Listed below are the density, formation energy and mean nearest-neighbour distance of 15 crystals that contain nickel. All values were calculated with PBEsol in VASP.

```
crystal      structure  density (g/cm³)  formation energy (eV/atom)  mean nearest-neighbour distance (Å)
Cs2NiO2         I4/mmm             4.67                     -1.1515                                2.219
NiPdPt6Si8          Cm            11.18                     -0.7067                                2.395
NiPtSiGe        Pmn2_1            10.43                     -0.5457                                2.367
Ti2Al9NiPt3         R3             6.66                     -0.5448                                2.529
CoNi3Si8          Cmmm             4.97                     -0.5126                                2.301
BeNi         CsCl type             6.52                     -0.4918                                2.238
NiPdSiGe        Pmn2_1             7.94                     -0.4767                                2.378
CoNiPd2Ge2       P-6m2            10.21                     -0.3415                                2.463
Ni5CuSn6         P-3m1             8.71                     -0.2722                                2.545
CoNiSiGe          Pmmm             7.94                     -0.2568                                2.455
Fe2Co3Ni3       Pmc2_1             9.14                     -0.0381                                2.447
CoNiCuPt          Pmmm            13.08                      0.0113                                2.556
FeCoNiPd          Pmm2             9.85                      0.0268                                2.482
Mn2CdNiSb2         R3m             7.27                      0.1852                                2.568
NiAg         CsCl type            10.29                      0.2986                                2.595
```

Where the mean nearest-neighbour distance is larger, the formation energy is mostly higher as well. Compared with BeNi, NiPdPt6Si8 has the larger mean nearest-neighbour distance (2.395 Å against 2.238 Å), yet its formation energy is lower, at -0.7067 eV/atom against -0.4918 eV/atom. The mean nearest-neighbour distance is largest for NiAg (2.595 Å) and smallest for Cs2NiO2 (2.219 Å).